### Table of band gap, electron affinity and ionisation energy for sheets that contain sulfur

The following band gap, electron affinity and ionisation energy of 10 sheets that contain sulfur were calculated with VASP 6.6.1 at the rev-vdW-DF2 level.

```
crystal                        form  band gap (eV)  electron affinity (eV)  ionisation energy (eV)
Al2Ge2S5               single layer          0.146                     5.5                    5.63
CoSbS3                 single layer          0.268                     5.1                    5.39
PdS2                       3 layers          0.406                     4.8                    5.21
Bi2S3        turned 180°, S over Bi          0.781                     5.5                    6.30
WMoTe2S2                   3 layers          1.049                     4.1                    5.14
PdPtS4                 single layer          1.122                     5.4                    6.52
Ga3In3Se4S2            single layer          1.548                     4.6                    6.12
NbS2Br2                single layer          1.579                     4.2                    5.77
WMoS4                  single layer          1.769                     4.3                    6.03
GeSnS3                 single layer          1.818                     4.0                    5.80
```

GeSnS3 has the largest band gap in the table (1.818 eV), and Al2Ge2S5 has the smallest band gap (0.146 eV). Crystals with a larger band gap mostly have a smaller electron affinity, though not without exception. The tendency does not hold for Bi2S3 and CoSbS3. With a larger band gap (0.781 eV against 0.268 eV), Bi2S3 still has a larger electron affinity (5.5 eV against 5.1 eV).